### Mean nearest-neighbour distance and minimum optical phonon frequency of crystals of space group Pmm2

Calculated values of the mean nearest-neighbour distance and minimum optical phonon frequency for 13 crystals of space group Pmm2 are summarized below. The calculations used PET-OMat-S as implemented in UPET 0.3.1.

| crystal | mean nearest-neighbour distance (Å) | min. optical phonon at Γ (cm⁻¹) |
|---|---|---|
| NbMoN2 | 2.2049 | 189.21 |
| ZrNb3N4 | 2.2302 | 166.08 |
| MnCo2Ni | 2.4568 | 143.94 |
| MnCo2Ni4Ru | 2.5199 | 133.02 |
| MnFe2Ni4Pt | 2.5175 | 108.56 |
| NbCo2Ru | 2.6158 | 101.42 |
| Nb4Zn3Al6Si3 | 2.6497 | 98.37 |
| MnFeNi4Pt2 | 2.5362 | 97.98 |
| Al8SbAs7 | 2.4928 | 54.70 |
| In3Cu2Au2Sn | 2.7350 | 30.65 |
| Cu5AgPtRu | 2.5721 | 18.68 |
| Co7PdSi4 | 2.3279 | -122.81 |
| Y2ScAsN4 | 2.2099 | -344.98 |

Of all entries, In3Cu2Au2Sn shows the largest mean nearest-neighbour distance and NbMoN2 the smallest, at 2.7350 Å and 2.2049 Å respectively. No systematic connection between the mean nearest-neighbour distance and the minimum optical phonon frequency is apparent in these results. In the phonon table, a negative frequency denotes an imaginary mode, which indicates that the structure is not stable in this form.